Calculated values of the minimum direct gap and effective hole mass for 8 crystals of space group Pmc2_1 are collected in the table. The calculations used PBEsol in VASP 6.6.1.

```
crystal  minimum direct gap (eV)  hole mass (mₑ)
Al2PN                        0.6           0.441
AgHS                         1.2           0.589
MgZn3O4                      1.2           0.736
InAlN2                       1.3           0.484
ZnGeO2                       2.1           1.027
ZnAlNO                       2.3           0.960
ScGaN2                       2.5           3.760
ZrSiO4                       4.9           3.261
```

The effective hole mass ranges from 0.441 mₑ for Al2PN to 3.760 mₑ for ScGaN2. A larger effective hole mass mostly goes with a larger minimum direct gap in this table. The tendency does not hold for MgZn3O4 and InAlN2: MgZn3O4 has the larger effective hole mass, 0.736 mₑ against 0.484 mₑ, but a smaller minimum direct gap, 1.2 eV against 1.3 eV.